Crystals that contain indium: formation energy and mean nearest-neighbour distance

For 7 crystals that contain indium, the table gives the formation energy and mean nearest-neighbour distance as calculated with PBE+D3 in CP2K.

```
crystal            formation energy (eV/atom)  mean nearest-neighbour distance (Å)
LiIn (R-3m)                            −0.227                                 3.01
In4SbAs3 (P-43m)                       −0.206                                 2.70
In3As2P (P3m1)                         −0.243                                 2.62
Ga2InSbAs2 (P3m1)                      −0.193                                 2.57
AlGaInAs3 (P3m1)                       −0.321                                 2.51
In2B3As5 (Imm2)                         0.143                                 2.22
Sr2In2O5 (Ima2)                        −2.154                                 2.19
```

Across the table, the mean nearest-neighbour distance does not follow the formation energy in any clear way.